### Results for crystals of space group R3m: mean nearest-neighbour distance, birefringence and static permittivity

We calculate the mean nearest-neighbour distance, birefringence and static permittivity of 12 crystals of space group R3m with PBEsol, using the unnamed plane-wave code, and collect the values in the table below.

| crystal | mean nearest-neighbour distance (Å) | birefringence, extraordinary less ordinary index | static relative permittivity |
|---|---|---|---|
| GeC | 1.9749 | 0.0371 | 11 |
| MgBe3SeS3 | 2.1624 | 0.0236 | 8 |
| VGa3O7 | 1.7976 | 0.0015 | 11 |
| Ba2ClF3 | 2.6389 | −0.0063 | 7 |
| Sr2ClF3 | 2.4872 | −0.0064 | 7 |
| Ca2ClF3 | 2.3462 | −0.0157 | 7 |
| Li3TaSe3S | 2.3917 | −0.0306 | 4 |
| HfPbO3 | 2.1066 | −0.0448 | 49 |
| NaNbO3 | 2.0199 | −0.0910 | 67 |
| ScSbO3 | 2.0175 | −0.1280 | 13 |
| RbIO3 | 2.0761 | −0.1546 | 9 |
| PbTiO3 | 1.9903 | −0.1616 | 214 |

The static permittivity ranges from 4 for Li3TaSe3S to 214 for PbTiO3. In most cases, a crystal with a larger mean nearest-neighbour distance has a lower static permittivity. Compared with VGa3O7, NaNbO3 has a larger mean nearest-neighbour distance, 2.0199 Å against 1.7976 Å, but a static permittivity that is higher, 67 against 11. Another exception appears with HfPbO3 and GeC. The mean nearest-neighbour distance of HfPbO3 is larger, 2.1066 Å compared with 1.9749 Å for GeC, but its static permittivity (49) is higher than that of GeC (11). Although ScSbO3 and PbTiO3 share almost the same mean nearest-neighbour distance (2.0175 Å and 1.9903 Å), their static permittivity is clearly different, 13 and 214.